Work function and density of states near the Fermi level for films with (110) faces

Calculated values (PW91, VASP) of the work function and density of states near the Fermi level are listed for 13 films with (110) faces. All structures were first relaxed with PBEsol.

| crystal | crystal structure | film | work function (eV) | DOS within 0.2 eV of the Fermi level (states/eV per atom) |
|---|---|---|---|---|
| BaGe2(110) | I4_1/amd | 8.3 Å | 3.15 | 0.4 |
| WSiGe(110) | I4mm | 11.5 Å | 4.36 | 0.6 |
| HfTiC2(110) | P4/mmm | 6.7 Å | 4.08 | 0.2 |
| Ga2Cu(110) | antifluorite | 10.2 Å | 4.46 | 0.3 |
| GaFe3(110) | Fm-3m | 8.0 Å | 4.72 | 0.9 |
| TiMnGa2(110) | Pmmm | 8.8 Å | 4.41 | 0.9 |
| TiNbSi4(110) | F222 | 8.3 Å | 4.23 | 0.5 |
| Li2InPd(110) | F-43m | 8.9 Å | 3.96 | 0.5 |
| TiCuRu2(110) | P4/mmm | 6.5 Å | 4.77 | 1.1 |
| CoSi2(110) | fluorite | 3.8 Å | 4.81 | 0.6 |
| AlCoAgIr(110) | – | 8 Å, Ag at the surface | 4.83 | 1.0 |
| Nb2GaRh(110) | Pmmm | 9.3 Å | 4.67 | 0.7 |
| V2ZnAl(110) | P4/mmm | 9.1 Å | 4.14 | 0.8 |

Range of the density of states near the Fermi level: from 0.2 states/eV per atom for HfTiC2(110) to 1.1 states/eV per atom for TiCuRu2(110). In most cases, the crystal with the higher density of states near the Fermi level also has the larger work function. TiMnGa2(110) and CoSi2(110) go against this. TiMnGa2(110) has the higher density of states near the Fermi level (0.9 states/eV per atom against 0.6 states/eV per atom), yet its work function is smaller: 4.41 eV against 4.81 eV. The tendency fails for V2ZnAl(110) and Ga2Cu(110) too: with 0.8 states/eV per atom against 0.3 states/eV per atom, V2ZnAl(110) has the higher density of states near the Fermi level, but with 4.14 eV against 4.46 eV, its work function is smaller than that of Ga2Cu(110).